## Crystals that contain indium, with calculated Poisson's ratio, minimum optical phonon frequency and density

Calculations with MACE-MPA-0+D3(BJ) in MACE 0.3.16 gave the Poisson's ratio, minimum optical phonon frequency and density of 9 crystals that contain indium, which are collected in the table.

| crystal | Poisson's ratio | min. optical phonon at Γ (cm⁻¹) | density (g/cm³) |
|---|---|---|---|
| ScInCu2O4 (P2/m) | 0.37 | 68.13 | 5.418 |
| ScZn3InO6 (R3m) | 0.35 | 55.36 | 5.358 |
| YScInN3 (Imm2) | 0.24 | 127.05 | 6.303 |
| In5AsP4 (I-4m2) | 0.33 | 49.14 | 4.851 |
| GaIn3Cu4O8 (C2/m) | 0.37 | 57.42 | 6.205 |
| In2Ge4O11 (P-1) | 0.27 | −187.78 | 4.122 |
| YSc2In3N6 (C2/m) | 0.24 | 127.63 | 6.716 |
| ScAl2InS6 (Cm) | 0.32 | 45.92 | 3.303 |
| In8As5P3 (P2) | 0.34 | 50.92 | 5.218 |

- The data show that a higher density is usually found alongside a higher minimum optical phonon frequency.
- Compared with GaIn3Cu4O8, ScInCu2O4 has a higher minimum optical phonon frequency, 68.13 cm⁻¹ against 57.42 cm⁻¹. Its density, however, is lower: 5.418 g/cm³ against 6.205 g/cm³.
- A mean minimum optical phonon frequency of 84.82 cm⁻¹ is found for the 5 crystals that contain scandium, and one of −7.57 cm⁻¹ for the others.

A remark on the table that follows: imaginary phonon frequencies are recorded as negative numbers. Their presence means that the structure is unstable in the form considered. It should be recorded that calculations of this type do not settle whether the crystals can be made, and some have not been made.